## Computed densities of states near the Fermi level across crystals of the Cu3Au type

Calculations with PBEsol in Elk provided the densities of states near the Fermi level of 12 crystals of the Cu3Au type, which are summarized in the table below. The crystal structures used here had been relaxed beforehand with r2SCAN. The mean atomic mass requires no calculation of the crystal. It is obtained from the formula alone.

| crystal | DOS within 0.2 eV of the Fermi level (states/eV per atom) | mean atomic mass (u) |
|---|---|---|
| CuAg3 | 0.271 | 96.79 |
| MnCo3 | 1.781 | 57.93 |
| TaIr3 | 0.378 | 189.40 |
| TaZn3 | 0.319 | 94.27 |
| NbRh3 | 0.566 | 100.41 |
| Nb3Sn | 1.027 | 99.36 |
| VRh3 | 0.596 | 89.92 |
| VAu3 | 0.924 | 160.46 |
| VRu3 | 1.182 | 88.54 |
| TiAl3 | 0.593 | 32.20 |
| Pt3Rh | 1.803 | 172.04 |
| TaRu3 | 1.125 | 121.04 |

The density of states near the Fermi level ranges from 0.271 states/eV per atom for CuAg3 to 1.803 states/eV per atom for Pt3Rh. Comparing the mean atomic mass with the density of states near the Fermi level across the table reveals no consistent pattern.